The table below listed the electron affinity, surface energy and minimum direct gap of 14 films with (11-20) faces, all calculated with PBE in Quantum ESPRESSO.

```
crystal            crystal structure   film  electron affinity (eV)  surface energy (J/m²)  minimum direct gap (eV)
Zn3Cd2SeS4(11-20)                R3m  6.0 Å                   3.966                  0.342                    2.072
Li2WGeO6(11-20)                  R-3  7.6 Å                   5.307                  0.978                    2.009
Cd4HgS5(11-20)                   R3m  4.2 Å                   4.059                  0.245                    1.827
HgCdSe2(11-20)                  P3m1  4.4 Å                   4.013                  0.139                    1.707
Al5As3P2(11-20)                  R3m  8.0 Å                   4.254                  0.749                    1.479
Al2SbAs(11-20)                  P3m1  8.4 Å                   3.797                  0.474                    1.426
Cd5Se4S(11-20)                   R3m  8.7 Å                   4.396                  0.273                    1.399
Al5SbAs3P(11-20)                 R3m  8.2 Å                   4.200                  0.615                    1.278
ZnHg2SeS2(11-20)                P3m1  8.3 Å                   4.698                  0.114                    1.007
Ga3AsPN(11-20)                  P3m1  7.5 Å                   4.296                  0.300                    0.972
GaIn2SbP2(11-20)                P3m1  8.5 Å                   3.949                  0.331                    0.908
HfAlN2F(11-20)                 P-6m2  8.3 Å                   3.461                  1.151                    0.535
AlInBi2(11-20)                  R-3m  4.3 Å                   4.146                  0.286                    0.424
InCuO2(11-20)                   R-3m  5.0 Å                   4.333                  0.856                    0.353
```

Sorting the crystals by minimum direct gap left their surface energy values in no recognisable order.